For 18 crystals of space group Cm, the Debye temperature, Young's modulus and longitudinal speed of sound were calculated with PET-OMat-S using UPET. The values are given below.

```
crystal        elastic Debye temperature (K)  Young's modulus (GPa)  longitudinal speed of sound (km/s)
GaCuHg2Se3S                           197.94                     53                                3.45
Sc3GaInN5                             644.13                    272                                7.65
Zr2Hf4CN5                             515.31                    360                                6.20
NaLiNbO2                              418.26                     90                                5.47
Mg6Se5S                               254.14                     41                                4.69
ScAl2Ga3N6                            641.74                    227                                7.90
Si7Ge3C2                              547.97                    159                                7.23
Al3Ga3Bi2N4                           353.88                    121                                4.85
TaAl2SbO8                             541.78                    202                                7.07
Si4Ge3Pb2C3                           249.28                     58                                3.68
Al2Ga3Sb2As2P                         314.54                     87                                4.80
Ta2NbWMo2C3N3                         560.57                    420                                6.75
Al4Ga4SbN7                            534.69                    174                                6.49
Al6NiPt3Ru2                           361.76                    182                                5.23
Zn2Hg3Se2S3                           200.70                     54                                3.49
GaAgHg2Se3S                           174.97                     43                                3.24
CdCu3O4                               240.51                     47                                4.71
Ga2In3N5                              454.00                    181                                5.95
```

In terms of Young's modulus, Ta2NbWMo2C3N3 comes out on top with 420 GPa, and Mg6Se5S at the bottom with 41 GPa. A higher Debye temperature mostly goes together with a higher Young's modulus in this table. A counterexample is given by Mg6Se5S and GaCuHg2Se3S. Although Mg6Se5S has the higher Debye temperature (254.14 K against 197.94 K), a lower Young's modulus is obtained for it (41 GPa against 53 GPa). Averaged over the 7 crystals that contain nitrogen, the Young's modulus comes to 251 GPa, while the other crystals give a mean of 92 GPa.